# Maximum shift of a host atom and outward shift of the neighbours of point defects in crystals that contain magnesium

Calculations with PET-OMat-S+D3(BJ) in UPET gave the maximum shift of a host atom and outward shift of the neighbours of 6 point defects in crystals that contain magnesium. The table below shows the results.

| crystal | crystal structure | defect | max. shift of a host atom (Å) | mean outward shift of neighbours (Å) |
|---|---|---|---|---|
| Mg3TeSeS | P3m1 | Mg vacancy (next to 1 Se and 3 Te), cell of 53 atoms | 0.38 | -0.32 |
| MgScGaO4 | R3m | Sc vacancy, cell of 27 atoms | 0.39 | 0.25 |
| MgZnCd2Te4 | I-4 | Mg vacancy, cell of 31 atoms | 0.31 | -0.31 |
| MgCdSe2 | P3m1 | Se-on-Mg antisite, cell of 36 atoms | 0.17 | 0.11 |
| MgZn4Cd3O8 | P3m1 | Zn vacancy (site 1 of 2), cell of 31 atoms | 0.29 | 0.23 |
| MgZnCl4 | P2/m | Mg-on-Zn antisite, cell of 24 atoms | 0.02 | 0.02 |

No clear link between the outward shift of the neighbours and the maximum shift of a host atom appears in these data. The outward shift of the neighbours ranges from -0.32 Å for the Mg vacancy in Mg3TeSeS to 0.25 Å for the Sc vacancy in MgScGaO4.